# Table of surface energy and mean nearest-neighbour distance: films that contain platinum

For 10 films that contain platinum, surface energy and mean nearest-neighbour distance were calculated with PET-OMAD-S, using UPET. The table gives the results.

| crystal | crystal structure | film | surface energy (J/m²) | mean nearest-neighbour distance (Å) |
|---|---|---|---|---|
| AgAu2Pt3(010) | Amm2 | 6.9 Å | 1.64 | 2.6462 |
| AuPt(11-20) | WC type | 12.5 Å | 1.53 | 2.6838 |
| NbPt2(010) | Immm | 7.9 Å | 2.83 | 2.7288 |
| BaPtAs(001) | P2_13 | 6.7 Å | 0.72 | 2.6561 |
| AgAuPt2(010) | C2/m | 4.2 Å | 1.82 | 2.6793 |
| MgPtSb(110) | half-Heusler | 6.7 Å | 0.98 | 2.6337 |
| PdPtSi2(010) | Pmn2_1 | 16.7 Å | 1.65 | 2.4108 |
| PtRh(11-20) | R-3m | 8.2 Å | 2.42 | 2.6070 |
| Al3CuPt(11-20) | P3m1 | 8.4 Å | 1.29 | 2.4836 |
| PtIrSi2(010) | Pmc2_1 | 6.1 Å | 2.09 | 2.3148 |

Sorting by mean nearest-neighbour distance does not bring out any clear order in surface energy. The surface energy ranges from 0.72 J/m² for BaPtAs(001) to 2.83 J/m² for NbPt2(010).